We calculated the maximum zone-centre phonon frequency without LO shift, volume per atom and elastic constant C12 of 11 crystals that contain tantalum with MACE-MPA-0, using MACE 0.3.16. The results are listed below.

| crystal | max. phonon at Γ, no LO shift (cm⁻¹) | volume per atom (Å³) | C12 (GPa) |
|---|---|---|---|
| TaFe3 (Cu3Au type) | 196.5 | 12.60 | 170 |
| TaAlAgIr (F-43m) | 222.8 | 16.16 | 200 |
| Ta3Nb3C2N4 (P-3m1) | 556.5 | 11.15 | 298 |
| TaCr4CN4 (P3m1) | 549.0 | 8.77 | 152 |
| Hf3TaC4 (Pm-3m) | 613.3 | 12.16 | 147 |
| TaCrN2 (P4/mmm) | 429.9 | 9.80 | 298 |
| TiTaB2 (R-3m) | 624.9 | 11.82 | 129 |
| TaCoRu2 (P4/mmm) | 179.8 | 14.02 | 194 |
| Ca2TaFeO6 (P4/mmm) | 723.0 | 12.60 | 97 |
| MgTaO3 (cubic perovskite) | 605.4 | 12.68 | 106 |
| BaSrTa2O6 (P4/mmm) | 568.0 | 13.75 | 97 |

Knowing the volume per atom of a crystal in this table tells little about its maximum zone-centre phonon frequency without LO shift.